**Calculated band gaps across crystals of space group P6_3mc**

The table lists the band gaps of 13 crystals of space group P6_3mc, which we calculate with WC in GPAW. A relaxation with PBEsol precedes these calculations and fixes the structures. Unlike the other columns, the mean atomic mass depends only on the formula.

<table>
<tr><th>crystal</th><th>band gap (eV)</th><th>mean atomic mass (u)</th></tr>
<tr><td>ZnCdSe2</td><td>0.587</td><td>83.93</td></tr>
<tr><td>LiFeN</td><td>0.168</td><td>25.60</td></tr>
<tr><td>Hg3AsSe4I</td><td>1.180</td><td>124.39</td></tr>
<tr><td>ZnHgSe2</td><td>0.000</td><td>105.98</td></tr>
<tr><td>ZnO</td><td>0.634</td><td>40.69</td></tr>
<tr><td>ZnTe</td><td>1.223</td><td>96.49</td></tr>
<tr><td>LiGaGe</td><td>0.000</td><td>49.76</td></tr>
<tr><td>ZnPbSe2</td><td>0.781</td><td>107.63</td></tr>
<tr><td>ZnS</td><td>2.076</td><td>48.72</td></tr>
<tr><td>SiSn</td><td>0.321</td><td>73.40</td></tr>
<tr><td>AlGa2N3</td><td>2.570</td><td>34.74</td></tr>
<tr><td>HgS</td><td>0.000</td><td>116.33</td></tr>
<tr><td>ZnSe</td><td>1.216</td><td>72.18</td></tr>
</table>

Stepping down the group, as in ZnO 0.634 eV, ZnS 2.076 eV, ZnSe 1.216 eV, ZnTe 1.223 eV, gives no consistent change in the band gap. In this table, the band gap and the mean atomic mass show no clear relation.